Crystals that contain sulfur compared by mean nearest-neighbour distance, net spin moment per atom and density

Listed below are 8 crystals that contain sulfur, each with its mean nearest-neighbour distance, net spin moment per atom and density, all calculated with PBEsol as implemented in VASP.

```
crystal             mean nearest-neighbour distance (Å)  net moment per atom (μB)  density (g/cm³)
MnSbS2Br (C2/m)                                  2.5224                     1.000              4.9
FeCu2SnS4 (Fmm2)                                 2.2787                     0.000              4.7
Ti2FeSeS2 (C2)                                   2.4131                     0.000              5.5
FeSO4 (Pnma)                                     1.5681                     0.667              3.6
FeCu3Se2S2 (P-42m)                               2.2833                     0.375              5.1
MnCoS (P4_2/mmc)                                 2.3615                     1.524              6.1
TiCr3Cu2S8 (R-3m)                                2.2618                     0.568              4.2
CrS2 (Fd-3m)                                     2.3189                     0.669              3.8
```

At the extremes of the table are MnSbS2Br, whose mean nearest-neighbour distance of 2.5224 Å is the largest mean nearest-neighbour distance listed, and FeSO4, whose mean nearest-neighbour distance of 1.5681 Å is the smallest mean nearest-neighbour distance. Crystals with a larger mean nearest-neighbour distance tend, on the whole, to have a higher density as well.

MnSbS2Br departs from this tendency. Its mean nearest-neighbour distance is larger than that of MnCoS (2.5224 Å against 2.3615 Å), yet its density is lower (4.9 g/cm³ against 6.1 g/cm³). Although the mean nearest-neighbour distance of FeCu3Se2S2 (2.2833 Å) is close to that of CrS2 (2.3189 Å), their density differs markedly: 5.1 g/cm³ against 3.8 g/cm³.